**Crystals that contain indium: formation energy, transverse speed of sound and density**

This table covers 18 crystals that contain indium. It gives their formation energy, transverse speed of sound and density, calculated with PET-MAD-S 1.6. The program was UPET.

```
crystal               formation energy (eV/atom)  transverse speed of sound (km/s)  density (g/cm³)
InAg5 (R32)                              −0.0165                             1.644           10.024
In5Ag4Sn3 (Cm)                            0.0113                             1.380            8.236
Li2InPb (I4/mmm)                         −0.3289                             1.486            6.713
In6Sb2As2PN (Cm)                         −0.1643                             2.059            5.732
InSb (zinc blende)                       −0.2399                             1.951            5.616
In2SbAs (R3m)                            −0.2839                             1.956            5.601
In3SbAs2 (I-4m2)                         −0.3153                             2.042            5.593
GaIn3Sb3P (R3m)                          −0.2285                             2.079            5.442
In4As3P (Amm2)                           −0.3750                             2.160            5.353
GaInSbP (Pmm2)                           −0.2564                             2.404            5.162
AlGaInSb3 (Cm)                           −0.2351                             2.227            5.146
MgIn4HgS8 (F-43m)                        −0.8700                             2.252            4.872
In8AsP7 (Cm)                             −0.3758                             2.453            4.822
Al5GaIn2As5N3 (Pm)                       −0.4931                             3.160            4.789
Ba3Al2In2 (Immm)                         −0.4512                             1.857            4.497
Al3In3Sb2AsP3 (Aem2)                     −0.4026                             2.661            4.472
AlGa2InS6 (R3)                           −0.8109                             2.742            4.165
AlInP2 (R3m)                             −0.5264                             3.144            3.672
```

Al5GaIn2As5N3 has the highest transverse speed of sound in the table, 3.160 km/s. In5Ag4Sn3 has the lowest transverse speed of sound, 1.380 km/s. As a rule, the density is lower where the transverse speed of sound is higher. The rule is not strict. Compare In4As3P and Ba3Al2In2. The transverse speed of sound of In4As3P is higher: 2.160 km/s against 1.857 km/s. But its density is higher: 5.353 g/cm³ against 4.497 g/cm³. The mean transverse speed of sound is 2.632 km/s for the 6 crystals that contain aluminium, and 1.989 km/s for the rest.